# Worked example: density of states near the Fermi level and Fermi velocity of crystals of the WC type

The following table contains calculated values of density of states near the Fermi level and Fermi velocity for 18 crystals of the WC type. The calculations were carried out in VASP with r2SCAN. The crystal structures used here had been relaxed beforehand with a different method, PBE. The mean atomic mass is not calculated in the same way as the other columns. It is obtained from the formula alone.

| crystal | mean atomic mass (u) | DOS within 0.2 eV of the Fermi level (states/eV per atom) | mean Fermi velocity (×10⁵ m/s) |
|---|---|---|---|
| InAg | 111.34 | 0.290 | 11.6 |
| GaP | 50.35 | 0.338 | 11.3 |
| SiC | 20.05 | 0.266 | 11.3 |
| LiCd | 59.67 | 0.392 | 10.1 |
| LiHg | 103.77 | 0.415 | 9.6 |
| WN | 98.92 | 0.497 | 7.2 |
| MoN | 54.98 | 0.537 | 6.4 |
| MoP | 63.46 | 0.375 | 6.4 |
| TaAl | 103.97 | 0.442 | 6.1 |
| AgRu | 104.47 | 0.664 | 6.0 |
| CoAg | 83.40 | 0.481 | 5.7 |
| RuMo | 98.51 | 0.862 | 5.2 |
| WSi | 105.96 | 0.305 | 5.0 |
| CoRh | 80.92 | 0.817 | 4.5 |
| TiIn | 81.34 | 0.762 | 3.6 |
| TiTa | 114.41 | 1.397 | 3.3 |
| AgIr | 150.05 | 1.136 | 3.2 |
| CuIr | 127.88 | 1.166 | 3.0 |

Of all crystals in the table, InAg has the highest Fermi velocity, 11.6 ×10⁵ m/s, while CuIr has the lowest Fermi velocity, 3.0 ×10⁵ m/s. It can be seen that Fermi velocity and density of states near the Fermi level mostly run in opposite directions: the crystals with a higher Fermi velocity usually have a lower density of states near the Fermi level. Not all crystals follow the trend, as WN and WSi show. The Fermi velocity is higher for WN (7.2 ×10⁵ m/s versus 5.0 ×10⁵ m/s), but the density of states near the Fermi level of WN, 0.497 states/eV per atom, is higher than that of WSi, 0.305 states/eV per atom.